Below are the distance to the site's neighbours, change in volume per atom and density of states near the Fermi level of 10 point defects in crystals that contain nitrogen. All values come from calculations with TPSS in VASP 6.6.1.

```
crystal,crystal structure,defect,mean distance to neighbours (Å),change in volume (%),DOS within 0.4 eV of the Fermi level (states/eV per atom)
Hf2Ti2CN,Pm,12.5% V,2.105,-2.3,0.54
Ti4CN,I-4m2,"O-doped, cell of 30 atoms",2.105,-0.1,0.58
Hf7TiC4N4,Pmm2,"Zr-doped, cell of 32 atoms",2.292,0.3,0.19
InBSbN,P3m1,"Be-doped, cell of 36 atoms",1.628,0.7,0.15
NbN,WC type,"25% Sn, +0.75% biaxial strain in the (0001) plane",2.336,3.4,0.28
MoN,P6_3mc,12.5% Sn,2.304,3.5,0.51
Ti4C3N,R-3m,"Cl-doped, cell of 32 atoms",2.378,3.7,0.27
W2MoN3,Amm2,"16.7% P, +1% biaxial strain in the (001) plane",2.324,5.1,0.51
Zr2InN,P6_3/mmc,25% P,2.505,5.2,0.43
Ta3Mo3N4,P4mm,25% P,2.619,10.7,0.44
```

- In general, a larger change in volume per atom goes with a larger distance to the site's neighbours in this table.
- The tendency does not hold for Be-doped InBSbN and Hf2Ti2CN with 12.5% V. Of the two, Be-doped InBSbN has the larger change in volume per atom (0.7 % against −2.3 %), while its distance to the site's neighbours is smaller: 1.628 Å against 2.105 Å.
- The change in volume per atom ranges from −2.3 % for Hf2Ti2CN with 12.5% V to 10.7 % for Ta3Mo3N4 with 25% P.